For 6 crystals of three elements, we calculated the bulk modulus and formation energy using PET-OMAD-S as implemented in UPET, and the results are collected here.

| crystal | structure | bulk modulus (GPa) | formation energy (eV/atom) |
|---|---|---|---|
| Zr8C7N | Fm-3m | 221.30 | -1.0975 |
| IrMoGe2 | P2_1 | 183.22 | -0.2247 |
| Pd4Si3Ge | R3 | 156.11 | -0.4629 |
| LiZnN | half-Heusler | 123.31 | -0.3573 |
| CuAuSn2 | P-3m1 | 85.04 | -0.1493 |
| Si2Ge3Sn | Cm | 65.27 | 0.0529 |

- Crystals with a higher bulk modulus tend to have a lower formation energy.
- An exception appears for IrMoGe2 and Pd4Si3Ge, where IrMoGe2 has the higher bulk modulus (183.22 GPa against 156.11 GPa) but a higher formation energy (-0.2247 eV/atom against -0.4629 eV/atom).
- Si2Ge3Sn shows the highest formation energy in the table, at 0.0529 eV/atom, while Zr8C7N shows the lowest, at -1.0975 eV/atom.